# Results for lead vacancies in crystals that contain oxygen: gap between filled and empty levels and maximum shift of a host atom

Listed in the table are the gap between filled and empty levels and maximum shift of a host atom of 9 lead vacancies in crystals that contain oxygen, computed with r2SCAN using the unnamed code.

| crystal | crystal structure | defect | gap between filled and empty levels (eV) | max. shift of a host atom (Å) |
|---|---|---|---|---|
| PbTiO3 | P4mm | Pb vacancy, +2% biaxial strain in the (001) plane, cell of 39 atoms | 0.0 | 0.2 |
| TaFePb2O6 | Fm-3m | Pb vacancy, cell of 39 atoms | 0.0 | 0.1 |
| ScNbPb2O6 | Amm2 | Pb vacancy, cell of 29 atoms | 0.0 | 0.4 |
| PbO2 | Pbcn | Pb vacancy, cell of 23 atoms | 0.1 | 0.3 |
| MoPbO4 | I4_1/a | Pb vacancy, cell of 23 atoms | 0.8 | 0.7 |
| Ti2SnPb3O9 | Cm | Pb vacancy (3-fold site), cell of 44 atoms | 0.8 | 0.5 |
| KNaLi6Pb2O8 | P1 | Pb vacancy (site 1 of 2), cell of 35 atoms | 0.8 | 0.3 |
| ScTaPb2O6 | Amm2 | Pb vacancy, cell of 29 atoms | 1.0 | 0.7 |
| CrPb2O5 | C2/m | Pb vacancy (3-fold site), cell of 31 atoms | 1.5 | 0.9 |

As a rule, though not without exceptions, the crystals whose maximum shift of a host atom is larger also have a larger gap between filled and empty levels. Look at the Pb vacancy in ScNbPb2O6 and the Pb vacancy in PbO2 to see that the rule is not strict: the Pb vacancy in ScNbPb2O6 has a larger maximum shift of a host atom (0.4 Å against 0.3 Å), but a smaller gap between filled and empty levels (0.0 eV against 0.1 eV). The maximum shift of a host atom is largest for the Pb vacancy in CrPb2O5 (0.9 Å) and smallest for the Pb vacancy in TaFePb2O6 (0.1 Å).